We list below the maximum zone-centre phonon frequency without LO shift, volume per atom and elastic constant C13 of 15 crystals of three elements. None of these numbers is measured: all come from PET-OMAD-S calculations run in UPET.

| crystal | structure | max. phonon at Γ, no LO shift (cm⁻¹) | volume per atom (Å³) | C13 (GPa) |
|---|---|---|---|---|
| KNaTe | P4/nmm | 185 | 34.1 | 13 |
| LiYTe2 | R-3m | 228 | 27.5 | 15 |
| MgZn2Cu | P4/mmm | 243 | 14.4 | 70 |
| BaMg2P2 | P-3m1 | 292 | 24.6 | 30 |
| Li2HgI4 | P-42m | 308 | 35.1 | 11 |
| Al2CuRh | P4/mmm | 363 | 13.0 | 136 |
| SiPb3S8 | R-3m | 369 | 23.3 | 25 |
| Ba2CaN2 | I4/mmm | 434 | 25.2 | 41 |
| MgSiS3 | R-3 | 465 | 17.6 | 47 |
| BeSnAs2 | I-42d | 528 | 21.9 | 47 |
| Ta3MoN4 | P-6m2 | 590 | 10.5 | 189 |
| Cd2AsH | P4/mmm | 591 | 17.8 | 46 |
| InBP2 | P-4m2 | 630 | 17.5 | 65 |
| Hf3WO8 | P-4m2 | 658 | 10.5 | 65 |
| NbSnC2 | P-3m1 | 664 | 14.4 | 66 |

The elastic constant C13 and the volume per atom tend to move in opposite directions: crystals with a higher elastic constant C13 usually have a smaller volume per atom. MgZn2Cu and Hf3WO8 go against this. Although MgZn2Cu has the higher elastic constant C13 of the two (70 GPa and 65 GPa), its volume per atom of 14.4 Å³ is larger than the 10.5 Å³ of Hf3WO8.